### Outward shift of the neighbours and defect formation energy for a set of scandium vacancies

The values below are calculated, not measured. They give the outward shift of the neighbours and defect formation energy of 10 scandium vacancies, from PET-MAD-S 1.6 runs in UPET.

```
crystal    crystal structure                                      defect  mean outward shift of neighbours (Å)  defect formation energy (eV)
ScZr2C3               I4/mmm                Sc vacancy, cell of 29 atoms                                  0.12                           8.5
Sc6InN7                 C2/m  Sc vacancy (site 3 of 3), cell of 41 atoms                                  0.14                           8.5
Sc4Ir7Si6              Im-3m                Sc vacancy, cell of 33 atoms                                 −0.07                           4.4
ScNbB2                Pmn2_1                Sc vacancy, cell of 31 atoms                                  0.03                           4.0
ScTaB4                  Pmmm                Sc vacancy, cell of 23 atoms                                 −0.02                           3.7
ScRuP                  P-62m                Sc vacancy, cell of 26 atoms                                 −0.01                           3.2
Sc7P3                 P6_3mc  Sc vacancy (site 1 of 3), cell of 39 atoms                                  0.05                           2.5
Sc3AlCu2              P4/mmm  Sc vacancy (8-fold site), cell of 23 atoms                                  0.03                           2.4
Y3ScCu4                Im-3m                Sc vacancy, cell of 31 atoms                                  0.28                           1.9
LiScSn          half-Heusler                Sc vacancy, cell of 23 atoms                                 −0.91                           0.4
```

The outward shift of the neighbours does not follow the defect formation energy in any clear way here. The outward shift of the neighbours ranges from −0.91 Å for the Sc vacancy in LiScSn to 0.28 Å for the Sc vacancy in Y3ScCu4.